For 19 films that contain lanthanum, we calculated the surface energy and work function with PBEsol in Quantum ESPRESSO, and the results are gathered in the table below.

\begin{tabular}{lrrrr}
\hline
crystal & crystal structure & film & surface energy (J/m²) & work function (eV) \\
\hline
LaTe2(100) & Pma2 & 20.3 Å & 0.685 & 4.457 \\
LaCoO3(11-20) & R-3c & 8.1 Å & 1.294 & 4.971 \\
LaTiO3(001) & Pnma & 5.5 Å & 1.238 & 2.627 \\
LaTe(110) & rock salt & 6.8 Å & 0.795 & 2.753 \\
LaCu2(11-20) & P6/mmm & 4.3 Å & 1.335 & 3.655 \\
LaNi2B2C(100) & I4/mmm & 5.6 Å & 1.961 & 3.869 \\
La3Pb7(100) & Cmmm & 4.8 Å & 0.816 & 3.493 \\
LaSb2(110) & Cmce & 6.6 Å & 0.774 & 3.768 \\
LaAl4Co(001) & Pmma & 20.8 Å & 1.253 & 3.200 \\
LaCo2B2(100) & I4/mmm & 5.3 Å & 2.496 & 3.814 \\
LaZnPd2(10-10) & P6\_3/mmc & 3.8 Å & 1.529 & 3.311 \\
LaMg3(110) & Fm-3m & 5.3 Å & 0.843 & 3.400 \\
LaNi2SiGe(110) & I4mm & 8.2 Å & 1.501 & 3.869 \\
LaAu(110) & CsCl type & 21.0 Å & 0.772 & 2.879 \\
La2Al6AuPt(010) & Cm & 4.3 Å & 1.443 & 4.048 \\
LaC2(001) & I4/mmm & 9.8 Å & 0.927 & 4.213 \\
LaGaSb2(110) & C222\_1 & 4.3 Å & 0.874 & 4.555 \\
LaZn2(110) & Imma & 7.9 Å & 1.198 & 3.151 \\
LaSi(001) & Pnma & 6.0 Å & 1.112 & 2.970 \\
\hline
\end{tabular}

For the work function, the two extremes are LaCoO3(11-20), at 4.971 eV, and LaTiO3(001), at 2.627 eV. In this table, the work function and the surface energy show no clear relation to each other.